Elastic constant C12, elastic constant C11 and Young's modulus for a set of crystals of space group R3m that contain sulfur

This table covers 12 crystals of space group R3m that contain sulfur. For each, it gives the elastic constant C12, elastic constant C11 and Young's modulus, calculated with PET-OMat-S in UPET 0.3.1.

```
crystal      C12 (GPa)  C11 (GPa)  Young's modulus (GPa)
AlCdSbS          31.74         81                     57
Hg5Te2S3         32.25         58                     37
Cd5Te2S3         35.28         63                     39
Mg5Hg3Se4S4      36.31         73                     42
Mg4CdTeS4        36.50         69                     44
CdPb4Te4S        39.14         49                     16
Zn3Cd2TeS4       39.82         78                     55
Zn3Cd2SeS4       41.93         87                     60
Mg5SeS4          43.48         78                     48
ZnSiCS           54.66        249                    212
Cu5SeS4          73.34         94                     38
Al3Fe3S4O4      109.35        137                     60
```

ZnSiCS has the highest Young's modulus, 212 GPa. CdPb4Te4S has the lowest Young's modulus, 16 GPa. Young's modulus and elastic constant C11 mostly rise together. A higher Young's modulus usually comes with a higher elastic constant C11. Zn3Cd2TeS4 and Cu5SeS4 go against this trend. The Young's modulus of Zn3Cd2TeS4 is higher (55 GPa against 38 GPa). Yet its elastic constant C11 is lower: 78 GPa against 94 GPa.